Below are the surface energy and mean nearest-neighbour distance of 9 films with (110) faces. They come from MEAM calculations in LAMMPS.

```
crystal        crystal structure    film  surface energy (J/m²)  mean nearest-neighbour distance (Å)
FeCo3(110)                P4/mmm   3.5 Å                  2.106                               2.3251
Al4Ni(110)                  I4/m  17.3 Å                  1.259                               2.5703
CoCu2(110)              fluorite   3.9 Å                  0.825                               2.3764
Ca(110)                      fcc   5.9 Å                  0.457                               3.7545
Al2CoNi(110)              P4/mmm   8.0 Å                  1.495                               2.4206
CoCu3(110)                P4/mmm   3.5 Å                  1.469                               2.4270
NiCu2(110)              fluorite  11.4 Å                  0.999                               2.3600
Fe2CoNi(110)              P4/mmm   6.2 Å                  2.116                               2.4348
MnFeCoNi(110)               P4mm   6.1 Å                  1.792                               2.4112
```

No clear trend connects the surface energy with the mean nearest-neighbour distance in this set. The surface energy ranges from 0.457 J/m² for Ca(110) to 2.116 J/m² for Fe2CoNi(110).